The table lists formation energy, density and mean nearest-neighbour distance for 13 crystals of space group I4/m. All values are calculated with MACE-MPA-0 in MACE 0.3.16.

| crystal | formation energy (eV/atom) | density (g/cm³) | mean nearest-neighbour distance (Å) |
|---|---|---|---|
| BaTiO3 | -3.094 | 4.911 | 1.9967 |
| Sr2AgSbO6 | -1.854 | 5.881 | 2.1515 |
| Ca2TaInO6 | -2.796 | 5.936 | 2.1052 |
| Sr2TiPbO6 | -2.551 | 6.375 | 2.1273 |
| La6In8ICl | -0.807 | 6.762 | 3.0397 |
| Zr5Te4 | -0.888 | 6.978 | 2.9552 |
| ScTiBi2O6 | -2.326 | 7.869 | 2.0997 |
| NiIr4Si10 | -0.488 | 8.063 | 2.4090 |
| NbRuPb2O6 | -1.689 | 8.768 | 2.1625 |
| Cu4Mo | 0.292 | 9.073 | 2.5642 |
| TaPb2BiO6 | -1.869 | 9.699 | 2.1681 |
| Ag4Mo | 0.497 | 10.034 | 2.8924 |
| Au4Mo | 0.256 | 16.880 | 2.8400 |

La6In8ICl tops the table in mean nearest-neighbour distance with 3.0397 Å, and BaTiO3 comes last with 1.9967 Å. On the whole, the higher the formation energy, the larger the mean nearest-neighbour distance. An exception is Cu4Mo: its formation energy is higher than that of La6In8ICl (0.292 eV/atom against -0.807 eV/atom), yet its mean nearest-neighbour distance is smaller (2.5642 Å against 3.0397 Å). Going down the group in Cu4Mo 2.5642 Å, Ag4Mo 2.8924 Å, Au4Mo 2.8400 Å, mean nearest-neighbour distance changes without a steady direction. The calculations leave open whether every crystal here can be made. Some are known only on paper.